Here are formation energy, mean nearest-neighbour distance and density for 15 crystals that contain tungsten. The calculations used PBEsol and were carried out in VASP. The column of mean atomic mass comes from the chemical formula alone.

```
crystal    structure  formation energy (eV/atom)  mean atomic mass (u)  mean nearest-neighbour distance (Å)  density (g/cm³)
W2SiSnO8        Imm2                     -1.9435                    54                                 1.87            8.353
NbW2C3         P-6m2                     -0.0663                    83                                 2.09           11.248
TaW2N3        I4/mmm                     -0.4558                    98                                 2.12           15.539
TiWN2           Pmm2                     -1.2452                    65                                 2.14           11.112
TiWSN          P-6m2                     -0.8763                    69                                 2.21            9.435
InWO2           R-3m                     -1.1905                    83                                 2.30           10.459
TaCo4W         P-6m2                     -0.1501                   100                                 2.45           13.986
ZrTaW2Si4         Pm                     -0.3455                    94                                 2.53           10.371
TaPt2W5        P-4m2                     -0.0737                   186                                 2.58           19.636
TiNbW2Si4       Pmm2                     -0.3063                    78                                 2.59            8.756
TaNbW2Si8       Cmm2                     -0.4962                    72                                 2.63            8.630
TiAl3CoW        Amm2                     -0.2291                    62                                 2.65            7.280
Al6WMo          C2/m                     -0.1808                    55                                 2.69            6.154
NbWMo5          Fmm2                     -0.0333                   108                                 2.71           11.450
TiTaW2        P4/mmm                     -0.0126                   149                                 2.75           15.409
```

Where the mean atomic mass is higher, the density is usually higher too. Compare TiNbW2Si4 with TiWN2. The mean atomic mass of TiNbW2Si4, 78 u, is higher than the 65 u of TiWN2. The density of TiNbW2Si4, 8.756 g/cm³, is lower than the 11.112 g/cm³ of TiWN2. This goes against the tendency. TiNbW2Si4 is less dense than TiWN2 despite heavier atoms. The reason is volume. Each atom of TiNbW2Si4 occupies 14.7 Å³, and each atom of TiWN2 occupies 9.7 Å³. The tendency also fails for NbWMo5 and TaW2N3. NbWMo5 has the higher mean atomic mass of the two, with 108 u compared to 98 u. Its density of 11.450 g/cm³ is nevertheless lower than the 15.539 g/cm³ of TaW2N3. The larger volume per atom of NbWMo5 accounts for its lower density. That volume is 15.7 Å³. The value for TaW2N3 is 10.5 Å³. This more than offsets the heavier atoms of NbWMo5.